## The substitution energy, change in volume per atom and density of states near the Fermi level of oxygen-doped crystals that contain carbon

Calculations with r2SCAN in the unnamed code have given us the substitution energy, change in volume per atom and density of states near the Fermi level of 14 oxygen-doped crystals that contain carbon, which are set out in the table below.

| crystal | crystal structure | defect | substitution energy (eV) | change in volume (%) | DOS within 0.4 eV of the Fermi level (states/eV per atom) |
|---|---|---|---|---|---|
| Zr6CN3 | R3 | O-doped, cell of 30 atoms | −2.1 | −0.058 | 0.5 |
| Y3SnC | Pm-3m | O-doped, cell of 35 atoms | −4.0 | −1.103 | 0.5 |
| CrMoCN | P-6m2 | O-doped, cell of 32 atoms | −2.3 | 0.057 | 0.4 |
| TaMoC2 | P-6m2 | O-doped, cell of 48 atoms | −3.9 | −0.160 | 0.4 |
| Hf4CN2 | I4/mmm | O-doped, cell of 35 atoms | −1.5 | 0.030 | 0.4 |
| Ti6CN5 | C2/m | O-doped, cell of 24 atoms | −1.6 | 0.285 | 0.4 |
| Ti2AlC | P6_3/mmc | O-doped, cell of 32 atoms | −3.5 | −1.005 | 0.4 |
| Hf8C5 | R-3m | O-doped, cell of 26 atoms | −3.6 | −0.900 | 0.3 |
| Ti5C2N3 | C2/m | O-doped, cell of 30 atoms | −3.6 | −0.204 | 0.3 |
| Ta6AlSiC4 | P-6m2 | O-doped, cell of 48 atoms | −1.2 | 0.126 | 0.3 |
| ThB2C | R-3m | O-doped, cell of 24 atoms | −0.1 | 1.855 | 0.3 |
| HfTa2C3 | Immm | O-doped, cell of 30 atoms | −2.7 | 0.160 | 0.3 |
| Hf2Ta3NbC6 | Pm | O-doped, cell of 24 atoms | −3.1 | 0.097 | 0.2 |
| WC | WC type | O-doped, cell of 36 atoms | −1.8 | −0.017 | 0.1 |

As the substitution energy becomes higher, the change in volume per atom generally becomes larger as well, though a few crystals may depart from this pattern. Against this trend, O-doped Hf4CN2 combines a higher substitution energy than O-doped HfTa2C3 (−1.5 eV versus −2.7 eV) with a change in volume per atom that is smaller (0.030 % versus 0.160 %). Likewise, O-doped Zr6CN3 does not follow the pattern when set beside O-doped Hf2Ta3NbC6. Its substitution energy is higher (−2.1 eV compared with −3.1 eV), while its change in volume per atom is smaller (−0.058 % compared with 0.097 %). The highest substitution energy in the table belongs to O-doped ThB2C (−0.1 eV), and the lowest to O-doped Y3SnC (−4.0 eV).